Calculated minimum direct gaps across crystals of space group R-3

For 11 crystals of space group R-3, the minimum direct gaps listed here were calculated with rSCAN, using VASP. Structural relaxation preceded these calculations and was done with PBEsol. Only the mean atomic mass was not calculated, since it follows directly from the formula.

| crystal | minimum direct gap (eV) | mean atomic mass (u) |
|---|---|---|
| SnPb6Te7 | 0.78 | 161.08 |
| SnPb6Se7 | 0.32 | 136.76 |
| SnPb6S7 | 0.32 | 113.31 |
| BaBiO3 | 1.14 | 78.86 |
| TiRuBi2O6 | 0.89 | 66.29 |
| NaBiO3 | 1.70 | 55.99 |
| La2ZnNiO6 | 1.45 | 49.79 |
| Li2TaNbO6 | 3.44 | 38.37 |
| LiNbO3 | 4.39 | 29.57 |
| Al2O3 | 6.64 | 20.39 |
| C | 5.01 | 12.01 |

In general, a larger minimum direct gap goes with a lower mean atomic mass, though not in every case. An exception appears with SnPb6Te7 and SnPb6S7. Although SnPb6Te7 has the larger minimum direct gap (0.78 eV against 0.32 eV), its mean atomic mass of 161.08 u is higher than the 113.31 u of SnPb6S7. The 3 crystals that contain lead have a mean minimum direct gap of 0.47 eV, the others one of 3.08 eV.